Maximum atomic spin moment, formation energy and mean nearest-neighbour distance, computed for crystals of space group C2/m that contain tellurium

The following table gives maximum atomic spin moment, formation energy and mean nearest-neighbour distance for 8 crystals of space group C2/m that contain tellurium, as calculated by VASP at the rev-vdW-DF2 level. The mean atomic mass is not a calculated result. It follows from the chemical formula.

```
crystal	max. spin moment of an atom (μB)	formation energy (eV/atom)	mean atomic mass (u)	mean nearest-neighbour distance (Å)
MnBiTe3	2.92	-0.09	129	2.759
MnSbTe3	2.83	-0.05	112	2.727
CrPTe3	2.81	-0.01	93	2.570
TiCrTe4	2.66	-0.42	102	2.715
MnAsTe3	2.66	-0.03	103	2.628
Ti2VTe2S4	1.39	-1.07	59	2.441
Hf2VTe2S4	1.35	-1.14	88	2.546
CoCuTe3	0.59	0.01	101	2.581
```

Among the crystals listed, mean nearest-neighbour distance is largest for MnBiTe3 and smallest for Ti2VTe2S4, with 2.759 Å and 2.441 Å respectively. Mean nearest-neighbour distance and mean atomic mass tend to rise together across the table. One exception: mean nearest-neighbour distance is 2.715 Å for TiCrTe4 and 2.628 Å for MnAsTe3, while mean atomic mass is 102 u for TiCrTe4 and 103 u for MnAsTe3, so the mean atomic mass of TiCrTe4 is lower despite its larger mean nearest-neighbour distance. In the series MnAsTe3 2.628 Å, MnSbTe3 2.727 Å, MnBiTe3 2.759 Å, one element is replaced by the next heavier member of its group, and mean nearest-neighbour distance rises at each step.